# Ionisation energy, minimum direct gap and electron affinity of films that contain sulfur

This table summarises the ionisation energy, minimum direct gap and electron affinity of 13 films that contain sulfur. The values are not measured but were calculated with LDA in SIESTA 5.4.2. The crystal structures had been relaxed beforehand with PBEsol.

| crystal | crystal structure | film | ionisation energy (eV) | minimum direct gap (eV) | electron affinity (eV) |
|---|---|---|---|---|---|
| LiGaS2(11-20) | P3m1 | 11.4 Å | 5.93 | 1.522 | 4.4 |
| Zn2TeS(11-20) | R3m | 6.1 Å | 5.71 | 1.985 | 3.9 |
| Mg2SeS(010) | Pmmn | 10.6 Å | 5.16 | 2.357 | 3.3 |
| ZnHgS2(11-20) | P3m1 | 7.9 Å | 5.92 | 1.774 | 4.2 |
| NaLiS2(010) | C2/m | 9.2 Å | 4.87 | 1.416 | 3.7 |
| HfSO(001) | P2_13 | 8.4 Å | 5.19 | 2.371 | 3.2 |
| Ge2TeS(010) | Cm | 9.9 Å | 4.86 | 0.661 | 4.3 |
| WPbS4(001) | I4_1/a | 7.8 Å | 6.05 | 0.840 | 5.2 |
| Ge3TeSeS(010) | Cm | 5.9 Å | 5.00 | 0.763 | 4.4 |
| HgS(10-10) | P6_3mc | 3.6 Å | 5.03 | 0.818 | 4.2 |
| Na2SO4(010) | Fddd | 4.9 Å | 6.49 | 4.649 | 1.9 |
| Zn3BeSeS3(11-20) | R3m | 3.8 Å | 6.36 | 3.540 | 2.8 |
| AgBi2S3Cl(010) | P2_1/m | 6.0 Å | 5.44 | 0.979 | 4.5 |

The minimum direct gap is largest for Na2SO4(010), at 4.649 eV, and smallest for Ge2TeS(010), at 0.661 eV. A larger electron affinity is, for the most part, accompanied by a smaller minimum direct gap. One departure concerns LiGaS2(11-20) and HgS(10-10). With an electron affinity of 4.4 eV, LiGaS2(11-20) exceeds HgS(10-10) (4.2 eV), while its minimum direct gap, at 1.522 eV, is larger than that of HgS(10-10), at 0.818 eV.